### Computed elastic constant C44, Young's modulus and density in crystals that contain bismuth

Here you find 17 crystals that contain bismuth with their elastic constant C44, Young's modulus and density, all calculated with MACE-MPA-0+D3(BJ) using MACE 0.3.16.

```
crystal           structure  C44 (GPa)  Young's modulus (GPa)  density (g/cm³)
LaSc2BiO6                R3         61                 154.52              6.5
GaBiO3     cubic perovskite         97                 221.93              9.3
CaMg2Bi2              P-3m1         26                  57.51              5.8
BiAsTe2                P3m1         20                  43.12              7.5
GeBiTe3                 R-3         19                  43.25              6.9
BiSbI6                 P312          4                  13.03              5.4
Bi2Te3                 R-3m         26                  47.61              7.8
AlInBi2               F-43m         14                  25.53              6.7
Bi2Te2Se                R3m         21                  43.01              7.8
Bi4Sb2Se3             P-3m1         24                  42.13              8.2
CsZr2BiO6            P4/mmm         14                 111.85              7.0
Bi2TeSe                P3m1         27                  47.43              8.2
ScAlBi2O6                R3         53                 150.44              7.8
ScAlBi2O6             P-6m2         76                 122.15              7.1
Bi2IBrO2               P4mm         20                  54.43              8.3
ScBiTeO2               I4mm         23                  97.90              7.7
GeBiTe3               P-31m         17                  39.64              6.8
```

The highest elastic constant C44 in the table belongs to GaBiO3 (97 GPa), the lowest to BiSbI6 (4 GPa). As a rule, where the elastic constant C44 is higher, the Young's modulus is higher too. There are exceptions, such as Bi4Sb2Se3 and CsZr2BiO6: Bi4Sb2Se3 has the higher elastic constant C44 (24 GPa against 14 GPa), yet its Young's modulus is lower (42.13 GPa against 111.85 GPa). If I take only the 7 crystals that contain oxygen, the mean elastic constant C44 is 49 GPa. Without them it is 20 GPa.